The table lists 11 crystals of space group C2/m with their net spin moment per atom, density, degree of spin polarisation near the Fermi level and density of states near the Fermi level, all calculated with LDA in SIESTA 5.4.2.

| crystal | net moment per atom (μB) | density (g/cm³) | degree of spin polarisation (%) | DOS within 0.2 eV of the Fermi level (states/eV per atom) |
|---|---|---|---|---|
| Sr2RuSnO6 | 0.20 | 6.55 | 94.32 | 0.477 |
| VPt2Se6 | 0.15 | 8.58 | 72.61 | 0.518 |
| V3Se4 | 0.28 | 6.49 | 12.26 | 0.538 |
| VPt2Te2Se4 | 0.17 | 8.64 | 62.91 | 0.580 |
| FeHgPd2O4 | 0.21 | 8.94 | 47.96 | 0.600 |
| VPt2Te6 | 0.20 | 9.07 | 55.38 | 0.634 |
| V3Te4 | 0.29 | 7.46 | 10.52 | 0.759 |
| Co5Cu | 1.24 | 9.77 | 56.86 | 1.038 |
| FeCoPt | 1.48 | 14.15 | 36.75 | 1.107 |
| MnCoPd2 | 1.44 | 10.52 | 15.60 | 1.155 |
| Co5Rh | 1.23 | 10.34 | 15.04 | 1.567 |

Crystals with a higher density mostly have a higher density of states near the Fermi level as well, though not in every case. One case against the tendency: VPt2Te2Se4 has a density of 8.64 g/cm³ and V3Te4 one of 7.46 g/cm³, but the density of states near the Fermi level of VPt2Te2Se4 (0.580 states/eV per atom) is lower than that of V3Te4 (0.759 states/eV per atom). The density of states near the Fermi level ranges from 0.477 states/eV per atom for Sr2RuSnO6 up to 1.567 states/eV per atom for Co5Rh.